## Table of elastic constant C12 and lattice parameter c for crystals of space group R3c that contain oxygen

Calculations with PET-OMat-S in UPET gave the elastic constant C12 and lattice parameter c shown below for 15 crystals of space group R3c that contain oxygen.

```
crystal  C12 (GPa)  c (Å)
LiNbO3       59.31  14.14
TiInO3       94.15  13.78
AlBiO3      110.61  13.44
MgTiO3      112.26  13.93
MnSnO3      122.12  14.29
CrInO3      129.78  14.04
MnGeO3      139.13  13.20
CoRuO3      140.06  13.82
MnPtO3      150.93  13.81
ScAlO3      163.85  13.32
RuBiO3      173.02  12.72
ZnSiO3      176.53  12.51
TiIrO3      198.83  15.31
TiRuO3      260.11  14.63
VRuO3       898.38  14.34
```

In this table, the lattice parameter c and the elastic constant C12 show no clear relation. Mean elastic constant C12: 367.89 GPa for the 4 crystals that contain ruthenium, 132.50 GPa for the rest. MnSnO3 and VRuO3 have nearly the same lattice parameter c (14.29 Å and 14.34 Å) but clearly different elastic constants C12 (122.12 GPa and 898.38 GPa).